# Calculated defect formation energy and gap between filled and empty levels of point defects in crystals that contain gallium

The table below lists the defect formation energy and gap between filled and empty levels of 10 point defects in crystals that contain gallium, all calculated with r2SCAN in the unnamed code.

| crystal | crystal structure | defect | defect formation energy (eV) | gap between filled and empty levels (eV) |
|---|---|---|---|---|
| AlGaIn5N7 | R3m | Al-on-In antisite (site 3 of 5), cell of 42 atoms | -2.999 | 0.42 |
| Ga4PN3 | P-43m | N-on-P antisite, cell of 64 atoms | -1.591 | 0.30 |
| AlGa6P4N3 | R3m | Al-on-Ga antisite (site 2 of 6), cell of 42 atoms | -0.384 | 0.00 |
| GaInP2 | P3m1 | P-on-In antisite, cell of 36 atoms | 2.142 | 0.25 |
| GaInCu2Te4 | I-4 | In interstitial, cell of 33 atoms | 2.236 | 0.00 |
| Mg3AlGaO6 | R3m | Al interstitial, cell of 45 atoms | 2.579 | 0.00 |
| Ga2AsP | Pm | P vacancy (site 2 of 3), cell of 23 atoms | 3.563 | 0.00 |
| GaIn2P3 | P3m1 | P vacancy (site 6 of 6), cell of 35 atoms | 3.634 | 0.00 |
| Al2Ga2GeO8 | C2/m | Ge interstitial, cell of 27 atoms | 5.254 | 1.55 |
| Al4GaInN6 | Cm | Ga interstitial, cell of 25 atoms | 8.535 | 0.53 |

Whatever the defect formation energy, the gap between filled and empty levels seems to go its own way in this table.

The defect energies are for neutral defects, with atoms exchanged with the pure elements.